Listed below are 9 antimony-doped crystals that contain sulfur with their distance to the site's neighbours and substitution energy. The values were calculated in VASP 6.6.1 at the LDA level.

| crystal | crystal structure | defect | mean distance to neighbours (Å) | substitution energy (eV) |
|---|---|---|---|---|
| SrLi2GeS4 | I-42m | Sb-doped, +0.8% biaxial strain in the (001) plane, cell of 32 atoms | 2.45 | 1.966 |
| Sn2SeS3 | P3m1 | Sb-doped, cell of 24 atoms | 2.92 | 1.415 |
| Mg4Se3S | R3m | Sb-doped, cell of 32 atoms | 2.72 | 3.388 |
| WMoS4 | P-6m2 | Sb-doped, cell of 24 atoms | 2.51 | 5.765 |
| ZnS | R3m | Sb-doped, cell of 24 atoms | 2.51 | 3.245 |
| ZnCdSeS | P3m1 | Sb-doped, cell of 32 atoms | 2.58 | 2.150 |
| Mg6SeS5 | P3m1 | Sb-doped, cell of 48 atoms | 2.71 | 3.365 |
| ZrHfS4 | P-3m1 | Sb-doped, cell of 24 atoms | 2.57 | 4.720 |
| ZnCd3S4 | P3m1 | Sb-doped, −2.4% biaxial strain in the (0001) plane, cell of 32 atoms | 2.69 | 2.966 |

No crystal in the table had a substitution energy above that of Sb-doped WMoS4, which was 5.765 eV, or below that of Sb-doped Sn2SeS3, which was 1.415 eV. Sorting the crystals by substitution energy did not bring the distances to the site's neighbours into any clear order.

The defects carried no charge. Their energies referred to exchange of atoms with the pure elements.